Listed here are 10 point defects in crystals that contain cadmium with their defect formation energy and gap between filled and empty levels, calculated with r2SCAN in the unnamed plane-wave code.

| crystal | crystal structure | defect | defect formation energy (eV) | gap between filled and empty levels (eV) |
|---|---|---|---|---|
| CdGeAs2 | I-42d | As-on-Ge antisite, cell of 32 atoms | 1.112 | 0.0 |
| MgCdS2 | P3m1 | S vacancy (next to 1 Cd and 3 Mg), cell of 35 atoms | 4.040 | 2.3 |
| CdPbAs2 | I-42d | Cd vacancy, cell of 31 atoms | 2.378 | 0.0 |
| Zn3CdO4 | P3m1 | Zn-on-Cd antisite, cell of 32 atoms | −1.124 | 0.7 |
| Cd2SnO4 | Pbam | Cd interstitial, cell of 29 atoms | 4.445 | 0.0 |
| MgCdSeS | P3m1 | Mg-on-Cd antisite, cell of 36 atoms | −1.540 | 2.1 |
| Cd5SeS4 | R3m | S vacancy (site 1 of 4), cell of 29 atoms | 3.131 | 1.4 |
| CdS | R3m | S vacancy, −0.75% biaxial strain in the (111) plane, cell of 31 atoms | 1.221 | 2.1 |
| Mg3Cd3Te2S4 | Pm | Cd-on-Mg antisite (site 1 of 3), cell of 48 atoms | 1.417 | 1.4 |
| Cd2SeS | I-42d | He interstitial, cell of 41 atoms | 0.456 | 1.3 |

The highest defect formation energy in the table is that of the Cd interstitial in Cd2SnO4, 4.445 eV. The lowest is that of the Mg-on-Cd antisite in MgCdSeS, −1.540 eV. We find no clear link between the gap between filled and empty levels and the defect formation energy here.

All defects are neutral, and their energies refer to exchange of atoms with the pure elements.